# Crystals that contain indium and their product of resistivity and mean free path, Drude plasma energy and formation energy

The following table holds calculated product of resistivity and mean free path, Drude plasma energy and formation energy for 6 crystals that contain indium. VASP 6.6.1 was used with PBEsol for all of them.

```
crystal,resistivity × mean free path (×10⁻¹⁶ Ω m²),Drude plasma energy (eV),formation energy (eV/atom)
InGe (CsCl type),6.19,10.535,0.20
In3Ag (P-6m2),8.77,8.625,0.02
In2Tl (P6/mmm),9.40,8.048,0.02
In3Pt2 (P-3m1),18.37,5.230,-0.49
In2Ni2SnSb (P-4m2),14.81,4.877,-0.19
Sc3InB (Pm-3m),17.30,2.601,-0.41
```

The formation energy ranges from -0.49 eV/atom for In3Pt2 to 0.20 eV/atom for InGe. Crystals with a higher formation energy mostly have a smaller product of resistivity and mean free path.